Table of mean nearest-neighbour distance and surface energy for films with (11-20) faces

Calculations with MACE-MPA-0 in MACE gave the mean nearest-neighbour distance and surface energy of 12 films with (11-20) faces, which are listed in the table.

| crystal | crystal structure | film | mean nearest-neighbour distance (Å) | surface energy (J/m²) |
|---|---|---|---|---|
| ZrHf(11-20) | WC type | 8.0 Å | 3.040 | 1.8 |
| Ce2AsP(11-20) | R-3m | 4.1 Å | 2.783 | 1.1 |
| Mg3P2(11-20) | P-3m1 | 6.2 Å | 2.551 | 0.8 |
| TaP(11-20) | WC type | 8.3 Å | 2.506 | 2.0 |
| MgCdSeS(11-20) | P3m1 | 6.2 Å | 2.489 | 0.4 |
| MgZnSe2(11-20) | R3m | 4.1 Å | 2.428 | 0.3 |
| CoCu(11-20) | WC type | 7.4 Å | 2.402 | 1.8 |
| Al2AsP(11-20) | R3m | 11.8 Å | 2.372 | 0.7 |
| TaN(11-20) | WC type | 10.3 Å | 2.147 | 2.7 |
| AlBP2(11-20) | R3m | 5.3 Å | 2.018 | 0.5 |
| CaAlInO4(11-20) | R3m | 8.5 Å | 1.981 | 0.6 |
| MgZnCdO3(11-20) | P3m1 | 6.7 Å | 1.974 | 0.8 |

The mean nearest-neighbour distance was largest for ZrHf(11-20) and smallest for MgZnCdO3(11-20), with values of 3.040 Å and 1.974 Å. Across these crystals, the mean nearest-neighbour distance and the surface energy varied without any clear relation to each other. CoCu(11-20) and Al2AsP(11-20) had nearly the same mean nearest-neighbour distance (2.402 Å and 2.372 Å) but clearly different surface energies (1.8 J/m² and 0.7 J/m²).